The density of states near the Fermi level, volume per atom and density of crystals of space group Cm that contain antimony

For 16 crystals of space group Cm that contain antimony, we calculated the density of states near the Fermi level, volume per atom and density with PBE, using VASP, and gathered the results in the table.

| crystal | DOS within 0.2 eV of the Fermi level (states/eV per atom) | volume per atom (Å³) | density (g/cm³) |
|---|---|---|---|
| Ni3Au2Sb2 | 0.580 | 17.1 | 11.3 |
| Sn5Sb | 0.518 | 28.6 | 6.9 |
| BaCaBi2Sb2 | 0.494 | 35.8 | 6.5 |
| InPtRuSb | 0.480 | 19.7 | 11.2 |
| Al2Ni3Sb2 | 0.421 | 16.3 | 6.9 |
| BaMgBi2Sb2 | 0.420 | 34.1 | 6.7 |
| Al2GaAuSb4 | 0.413 | 30.2 | 5.6 |
| GaBSb2 | 0.386 | 20.5 | 6.6 |
| In4AuSb5 | 0.381 | 35.1 | 6.0 |
| GaInSbN | 0.344 | 20.8 | 6.4 |
| Ta2SbPS2 | 0.336 | 19.6 | 8.2 |
| TaNb3Sb2As2 | 0.252 | 19.5 | 9.1 |
| AlGaSbN | 0.192 | 19.0 | 5.1 |
| Ga4SbAs5 | 0.108 | 24.8 | 5.2 |
| LaAl2GaSb4 | 0.098 | 31.2 | 5.0 |
| AlGaInBSb4 | 0.088 | 28.4 | 5.2 |

No crystal in the table exceeds the density of states near the Fermi level of Ni3Au2Sb2, at 0.580 states/eV per atom, and none falls below that of AlGaInBSb4, at 0.088 states/eV per atom. There is a clear tendency here for a higher density to come with a higher density of states near the Fermi level. Not every crystal fits. TaNb3Sb2As2 has a density of 9.1 g/cm³ and BaCaBi2Sb2 one of 6.5 g/cm³, so the density of TaNb3Sb2As2 is higher. Yet the density of states near the Fermi level of TaNb3Sb2As2 is lower: 0.252 states/eV per atom against 0.494 states/eV per atom.